# Calculated net spin moment per atom and band gap on the k-point mesh of crystals of space group Pmn2_1 that contain oxygen

The table below gives the net spin moment per atom and band gap on the k-point mesh of 9 crystals of space group Pmn2_1 that contain oxygen, calculated with PBE+U in VASP. Gaps under 0.1 eV are given as zero. The column of mean atomic mass follows directly from each formula rather than from the calculations.

```json
[
  {"crystal": "Na2MnSnO4", "mean atomic mass (u)": 35.45, "net moment per atom (μB)": 0.625, "gap on the k-point mesh (eV)": 1.08},
  {"crystal": "Na3NiAg2O4", "mean atomic mass (u)": 40.74, "net moment per atom (μB)": 0.000, "gap on the k-point mesh (eV)": 0.50},
  {"crystal": "SrCo2Si2O7", "mean atomic mass (u)": 31.14, "net moment per atom (μB)": 0.000, "gap on the k-point mesh (eV)": 3.00},
  {"crystal": "K5CoO4", "mean atomic mass (u)": 31.84, "net moment per atom (μB)": 0.000, "gap on the k-point mesh (eV)": 1.56},
  {"crystal": "RbNbMn3O9", "mean atomic mass (u)": 34.80, "net moment per atom (μB)": 0.643, "gap on the k-point mesh (eV)": 0.00},
  {"crystal": "Cr2CdB2O7", "mean atomic mass (u)": 29.17, "net moment per atom (μB)": 0.500, "gap on the k-point mesh (eV)": 1.55},
  {"crystal": "NaGdTi2O6", "mean atomic mass (u)": 37.20, "net moment per atom (μB)": 0.700, "gap on the k-point mesh (eV)": 2.42},
  {"crystal": "Cr2TlO5", "mean atomic mass (u)": 48.55, "net moment per atom (μB)": 0.000, "gap on the k-point mesh (eV)": 0.68},
  {"crystal": "MnB4O7", "mean atomic mass (u)": 17.51, "net moment per atom (μB)": 0.417, "gap on the k-point mesh (eV)": 3.96}
]
```

Of the crystals listed, 3 contain manganese. Their mean net spin moment per atom is 0.562 μB, compared with 0.200 μB for the others. In this table the net spin moment per atom and the band gap on the k-point mesh show no clear relation.